The table listed the maximum atomic spin moment and density of states near the Fermi level of 6 point defects in crystals that contain sulfur, calculated with LDA in SIESTA. The geometries used here came from an earlier relaxation with PBE+D3(BJ).

| crystal | crystal structure | defect | max. spin moment of an atom (μB) | DOS within 0.4 eV of the Fermi level (states/eV per atom) |
|---|---|---|---|---|
| VSnS4 | P2/m | Sb-doped, cell of 24 atoms | 0.666 | 0.5 |
| VWS4 | P-6m2 | W vacancy, cell of 23 atoms | 0.268 | 0.7 |
| VSbS4 | P-6m2 | Pb-doped, cell of 24 atoms | 0.267 | 0.6 |
| VMoSe2S2 | P3m1 | S vacancy (next to 3 Mo), cell of 23 atoms | 0.033 | 0.5 |
| VWTe2S2 | P-6m2 | Br-doped, cell of 24 atoms | 0.001 | 0.4 |
| VMoS4 | P-6m2 | Cl-doped, cell of 24 atoms | 0.000 | 0.4 |

Crystals with a larger maximum atomic spin moment tended to have a higher density of states near the Fermi level as well. An exception was Sb-doped VSnS4: its maximum atomic spin moment of 0.666 μB was larger than the 0.267 μB of Pb-doped VSbS4, yet its density of states near the Fermi level, 0.5 states/eV per atom, was lower than that of Pb-doped VSbS4, 0.6 states/eV per atom.